# The maximum shift of a host atom, maximum gap near the Fermi level, defect formation energy and outward shift of the neighbours of point defects in crystals that contain selenium from calculation

Below are the maximum shift of a host atom, maximum gap near the Fermi level, defect formation energy and outward shift of the neighbours of 8 point defects in crystals that contain selenium, all calculated with PBEsol using the unnamed code.

```
crystal      crystal structure                                                                 defect  max. shift of a host atom (Å)  max. gap near the Fermi level (eV)  defect formation energy (eV)  mean outward shift of neighbours (Å)
Cd4SeS3                   P3m1                       Se-on-S antisite (site 1 of 3), cell of 32 atoms                          0.096                               0.744                         0.179                                 0.079
Mg2Zn3TeSe4                R3m                      Te-on-Se antisite (site 4 of 4), cell of 40 atoms                          0.153                               0.575                         0.995                                 0.143
CdHgSeS                   Pmm2                                     S-on-Hg antisite, cell of 32 atoms                          0.631                               0.200                         2.012                                -0.107
Cd2TeSe                   C222  Te vacancy, −3.6% biaxial strain in the (110) plane, cell of 31 atoms                          0.634                               1.020                         2.358                                -0.633
SrGa2Te2Se2               Cccm                                           Ga vacancy, cell of 27 atoms                          0.642                               1.124                         2.858                                -0.167
ZrHf2SeS5                    –                       S vacancy (site 1 of 3), sheet, cell of 35 atoms                          0.399                               1.140                         3.178                                 0.393
ZnH4SeN2                  P2_1                                    Zn-on-Se antisite, cell of 32 atoms                          0.224                               1.425                         4.305                                 0.043
CaSeO4                  I4_1/a                                           Ca vacancy, cell of 23 atoms                          0.169                               3.437                        11.139                                 0.041
```

The maximum gap near the Fermi level and the defect formation energy tend to move together in this set: crystals with a larger maximum gap near the Fermi level usually have a higher defect formation energy. An exception to this is the Se-on-S antisite in Cd4SeS3. Its maximum gap near the Fermi level (0.744 eV) is larger than that of the S-on-Hg antisite in CdHgSeS (0.200 eV), yet its defect formation energy (0.179 eV) is lower than the 2.012 eV of the S-on-Hg antisite in CdHgSeS. The defects carry no charge, and each energy is for exchange of atoms with the pure elements.